Band gap and electron affinity across films that contain oxygen

Let me start with what is in the table: 9 films that contain oxygen and their band gap and electron affinity, each value from a SIESTA 5.4.2 calculation with WC. Before any of these calculations, the crystal structures had been relaxed with PBEsol, which is another method.

| crystal | crystal structure | film | band gap (eV) | electron affinity (eV) |
|---|---|---|---|---|
| TaCrO4(100) | Pmn2_1 | 9.1 Å | 0.30 | 4.61 |
| ZnO(100) | P4_2/mnm | 8.3 Å | 1.39 | 4.09 |
| SiGeN2O(001) | P2_1 | 4.8 Å | 2.57 | 3.90 |
| LiTaO3(11-20) | R3c | 7.7 Å | 2.99 | 3.88 |
| TiO2(001) | Pnma | 18.0 Å | 2.63 | 3.80 |
| MgSiO3(100) | C2/m | 20.7 Å | 3.19 | 3.36 |
| Al2O3(100) | C2/m | 22.9 Å | 4.21 | 2.69 |
| LiSiNO(100) | Pca2_1 | 13.0 Å | 3.65 | 2.40 |
| Y2O3(0001) | R-3c | 5.0 Å | 2.70 | 0.55 |

If we look down the electron affinity column, TaCrO4(100) has the largest electron affinity, 4.61 eV, while Y2O3(0001) has the smallest electron affinity, 0.55 eV. Broadly, crystals with a larger band gap have a smaller electron affinity, though not every pair follows this. Take MgSiO3(100) and Y2O3(0001), though. The band gap of MgSiO3(100) is larger, 3.19 eV to 2.70 eV, but its electron affinity, at 3.36 eV, is larger than the 0.55 eV of Y2O3(0001).